# Crystals of the CsCl type: mean nearest-neighbour distance, elastic constant C44 and elastic constant C11

We start from a table of 10 crystals of the CsCl type. For each one it gives the mean nearest-neighbour distance, elastic constant C44 and elastic constant C11, as calculated with PET-OMAD-S in UPET.

```
crystal  mean nearest-neighbour distance (Å)  C44 (GPa)  C11 (GPa)
CuPd                                    2.56      105.3      184.9
InPd                                    2.81       57.5      149.7
LuPd                                    2.94       35.8      144.9
YAu                                     3.07       37.8      129.0
ZrZn                                    2.85       65.9      127.4
ZnCu                                    2.52       92.3      125.8
YHg                                     3.17       35.4       90.4
LaAu                                    3.23       12.8       87.3
InAg                                    2.97        0.4       54.4
RbI                                     3.77        5.2       27.7
```

In this set, no crystal has a mean nearest-neighbour distance above that of RbI (3.77 Å), and none has one below that of ZnCu (2.52 Å). Here the mean nearest-neighbour distance and the elastic constant C44 tend to move in opposite directions. A case that runs against it is YHg, whose mean nearest-neighbour distance of 3.17 Å exceeds the 2.97 Å of InAg, while its elastic constant C44 of 35.4 GPa is higher than the value for InAg, 0.4 GPa.